**Crystals of space group P3m1: calculated elastic constant C12 and elastic constant C44**

This table gives the elastic constant C12 and elastic constant C44 of 10 crystals of space group P3m1, as obtained from PBEsol calculations carried out in the unnamed plane-wave code.

```
crystal      C12 (GPa)  C44 (GPa)
Ta2VCN2            202     189.31
B2PN                93     167.20
MoSi2C3            133      96.13
Cu2AgRh            152      44.22
Zr2Ta2CN           129      41.87
Ga6SbP5             50      36.32
Al2Ga4Sb3P3         39      28.26
AlGaAg2S4           56      20.76
Cd3TeSeS            42      12.70
Mg2CdHgTe4          33      10.30
```

The elastic constant C44 ranges from 10.30 GPa for Mg2CdHgTe4 to 189.31 GPa for Ta2VCN2. In most cases, a higher elastic constant C12 goes together with a higher elastic constant C44. The trend does not hold for Cu2AgRh and B2PN. Although Cu2AgRh has the higher elastic constant C12 of the two (152 GPa against 93 GPa), its elastic constant C44 is lower than that of B2PN (44.22 GPa against 167.20 GPa). The 3 crystals that contain nitrogen have a mean elastic constant C44 of 132.79 GPa, compared with 35.53 GPa for the remaining crystals.